Mean nearest-neighbour distance and band gap of films that contain antimony

The mean nearest-neighbour distance and band gap of 17 films that contain antimony were calculated with r2SCAN in VASP and are gathered in the table that follows.

```
crystal            crystal structure    film  mean nearest-neighbour distance (Å)  band gap (eV)
GaIn2Sb3(010)                   Imm2  13.5 Å                                2.730           0.53
AlIn2Sb3(11-20)                 P3m1   4.5 Å                                2.712           1.45
In3SbAs2(100)                  I-4m2   8.8 Å                                2.666           0.92
Al2Ga3Sb5(100)                  Imm2   6.5 Å                                2.656           0.26
Ga2InSb3(100)                  I-4m2   4.4 Å                                2.648           0.94
GaAlSb2(010)                  Pmc2_1   7.5 Å                                2.629           0.98
KSbS2(001)                      C2/c  14.6 Å                                2.614           1.59
AlGa4Sb5(100)                   Imm2   4.4 Å                                2.607           1.28
In3SbP2(010)                    Imm2  12.9 Å                                2.592           0.76
AlIn2SbAs2(11-20)               P3m1   6.5 Å                                2.590           0.64
PtSbAs(001)                    P2_13  12.4 Å                                2.525           0.15
Al2GaSb2As(100)                 Imm2  10.7 Å                                2.516           0.95
TiCoSb(110)             half-Heusler   6.2 Å                                2.444           0.15
Al2GaSbAs2(100)                I-4m2   4.2 Å                                2.433           1.50
Al4SbAsP2(11-20)                 R3m   4.1 Å                                2.345           2.26
B3Sb2As(100)                    Imm2   3.6 Å                                2.056           1.14
B5SbAs4(11-20)                   R3m   6.9 Å                                2.049           0.63
```

Although AlIn2SbAs2(11-20) and B5SbAs4(11-20) are almost equal in band gap (0.64 eV and 0.63 eV), they differ markedly in mean nearest-neighbour distance (2.590 Å and 2.049 Å). The band gap and the mean nearest-neighbour distance show no clear relation in this table.